Calculated density and mean nearest-neighbour distance of crystals of space group Pmm2 that contain antimony

Calculations with r2SCAN in VASP give the density and mean nearest-neighbour distance of the 9 crystals of space group Pmm2 that contain antimony shown in the table. The mean atomic mass follows directly from the composition and is not a result of the calculations.

| crystal | density (g/cm³) | mean atomic mass (u) | mean nearest-neighbour distance (Å) |
|---|---|---|---|
| AlIn2BSb4 | 5.397 | 94.31 | 2.5401 |
| Al2Ga2BiSb3 | 5.331 | 95.96 | 2.6758 |
| InBSbP | 5.377 | 69.59 | 2.2111 |
| GaInSbP | 5.149 | 84.32 | 2.5304 |
| Al4Sb3As | 4.099 | 68.52 | 2.5757 |
| Ga2BiSb | 6.417 | 117.55 | 2.6934 |
| Au2Pd2SnSb | 10.924 | 141.21 | 2.6698 |
| GaAg6Sb | 9.549 | 104.84 | 2.8817 |
| AlInSbAs | 4.890 | 84.62 | 2.5896 |

GaAg6Sb has the largest mean nearest-neighbour distance in the table, at 2.8817 Å, and InBSbP the smallest, at 2.2111 Å. Mean atomic mass and mean nearest-neighbour distance tend to rise together, a higher mean atomic mass mostly going with a larger mean nearest-neighbour distance. The tendency does not hold for GaInSbP and Al4Sb3As: the mean atomic mass of GaInSbP is higher (84.32 u against 68.52 u), while its mean nearest-neighbour distance is smaller (2.5304 Å against 2.5757 Å). The tendency likewise fails for Au2Pd2SnSb and GaAg6Sb, since Au2Pd2SnSb combines the higher mean atomic mass, 141.21 u against 104.84 u, with a smaller mean nearest-neighbour distance, 2.6698 Å against 2.8817 Å.